# Computed data for cadmium-doped crystals: gap between filled and empty levels and substitution energy

All values in the table were calculated with r2SCAN in VASP and give the gap between filled and empty levels and substitution energy of 6 cadmium-doped crystals.

```
crystal      crystal structure                      defect  gap between filled and empty levels (eV)  substitution energy (eV)
CaSc2O4                   Cmcm  Cd-doped, cell of 42 atoms                                     3.397                     4.351
ZnGeO3                     R-3  Cd-doped, cell of 40 atoms                                     2.973                     1.023
Zn3N2                     Ia-3  Cd-doped, cell of 40 atoms                                     0.055                     1.164
GaInAs2                    R3m  Cd-doped, cell of 28 atoms                                     0.000                     0.895
AlGa2In2Sb5               Imm2  Cd-doped, cell of 30 atoms                                     0.000                     0.548
In2AsP                    P3m1  Cd-doped, cell of 36 atoms                                     0.000                     0.986
```

A larger gap between filled and empty levels mostly goes with a higher substitution energy. Cd-doped ZnGeO3 runs against this tendency: its gap between filled and empty levels is larger than that of Cd-doped Zn3N2 (2.973 eV vs. 0.055 eV), but its substitution energy is lower (1.023 eV vs. 1.164 eV). The 3 crystals that contain indium have a mean gap between filled and empty levels of 0.000 eV, the others one of 2.142 eV.

Only neutral defects are treated, and atoms are exchanged with the pure elements.